## Crystals that contain tellurium: formation energy, mean nearest-neighbour distance and density

For 10 crystals that contain tellurium, we compute the formation energy, mean nearest-neighbour distance and density with r2SCAN+D3(BJ), using VASP, and collect the results in the table below. The formula of each crystal fixes its mean atomic mass, so this column is not a result of the calculations.

```
crystal      structure  mean atomic mass (u)  formation energy (eV/atom)  mean nearest-neighbour distance (Å)  density (g/cm³)
ZrSn3Te8            Cm                 122.3                      −0.350                                2.930              6.3
VTe4              C2/c                 112.3                      −0.150                                2.690              6.4
Bi5SbTe5Se4       P3m1                 141.4                      −0.305                                2.991              7.4
HfTeSe          P2_1/m                 128.4                      −1.266                                2.729              7.5
Hf2NbTe6         P-31m                 135.1                      −0.789                                2.834              7.7
Hf2NbTe6         P-31c                 135.1                      −0.789                                2.835              7.7
WMo3Te8             Pm                 124.4                      −0.245                                2.735              8.0
NbW3Te4S4         P3m1                 106.9                      −0.560                                2.536              8.2
Pt2TeSeS2         C2/m                 110.1                      −0.427                                2.449              8.4
W3MoTe2Se6          Pm                 114.7                      −0.505                                2.559              8.7
```

Crystals with a higher mean atomic mass tend to have a larger mean nearest-neighbour distance as well. HfTeSe does not follow this trend. Its mean atomic mass is higher than that of ZrSn3Te8 (128.4 u against 122.3 u), but its mean nearest-neighbour distance is smaller (2.729 Å against 2.930 Å). The mean nearest-neighbour distance ranges from 2.449 Å for Pt2TeSeS2 up to 2.991 Å for Bi5SbTe5Se4.